**Computed effective electron mass and minimum direct gap for a set of crystals that contain bismuth**

Calculated values of the effective electron mass and minimum direct gap are presented for 6 crystals that contain bismuth. The calculations were carried out with FLEUR MaX-R8.1 at the LDA level. All structures had been optimised with PBE before the present calculations. Values of the mean atomic mass are derived from the formula rather than from the calculations.

| crystal | electron mass (mₑ) | minimum direct gap (eV) | mean atomic mass (u) |
|---|---|---|---|
| KBiO2 (R-3m) | 0.34 | 1.63 | 70 |
| NaBiO2 (R-3m) | 0.34 | 1.49 | 66 |
| TlBiTeSe (C2/m) | 0.09 | 0.30 | 155 |
| LaAl2BiO6 (Imm2) | 0.36 | 3.11 | 50 |
| ScAl2BiO6 (R3) | 0.62 | 2.98 | 40 |
| LiBiO2 (R-3m) | 0.37 | 1.37 | 62 |

The largest effective electron mass in the table belongs to ScAl2BiO6 (0.62 mₑ), and the smallest to TlBiTeSe (0.09 mₑ). In broad terms, the mean atomic mass tends to be lower where the effective electron mass is larger. Comparing LiBiO2 with LaAl2BiO6 illustrates a departure from the trend. With an effective electron mass of 0.37 mₑ against 0.36 mₑ, LiBiO2 might be expected to follow the pattern, yet its mean atomic mass of 62 u is higher than the 50 u found for LaAl2BiO6.